### Computed band gap, density and volume per atom for a set of crystals that contain oxygen

For 19 crystals that contain oxygen, the band gap, density and volume per atom were calculated with rSCAN using VASP. The results are given in the table below.

```
crystal,structure,band gap (eV),density (g/cm³),volume per atom (Å³)
TiO2,P3_121,3.868,2.2,19.7
SiO2,Ima2,6.427,1.9,17.9
HfSi2O6,C222,5.512,3.6,16.7
SnO,rock salt,0.000,7.0,16.1
SiO2,R32,6.346,2.1,15.9
Ba3Zr2TiO9,P-3m1,2.965,6.2,14.1
Ba2ZrTiO6,P4mm,2.811,6.1,13.9
Sr2ScNbO6,Pmm2,1.739,5.1,13.4
TaPbNO2,P4/mmm,0.718,10.8,13.3
ReBiO4,Cmcm,0.000,9.5,13.3
SiO2,P3_221,6.580,2.6,12.6
CdO2,Pa-3,1.861,6.4,12.6
HfO2,rutile,4.525,9.4,12.3
GaInCu2O4,P-3m1,0.816,6.3,12.3
YScTa2O8,P2,4.670,7.1,12.2
CrAgO2,R-3m,1.305,6.7,12.0
HfTiV2O8,C222,0.000,5.4,11.7
Li2AlGaO4,C2/m,5.674,4.3,8.4
MgSiO3,Cmcm,6.043,4.1,8.1
```

In most cases, a larger band gap was accompanied by a lower density. For HfO2 and HfTiV2O8, the relation was reversed: HfO2 had the larger band gap (4.525 eV, compared with 0.000 eV), yet its density (9.4 g/cm³) was higher than that of HfTiV2O8 (5.4 g/cm³). Averaged over the 5 crystals that contain silicon, the band gap was 6.182 eV, whereas the average over the rest was 2.211 eV.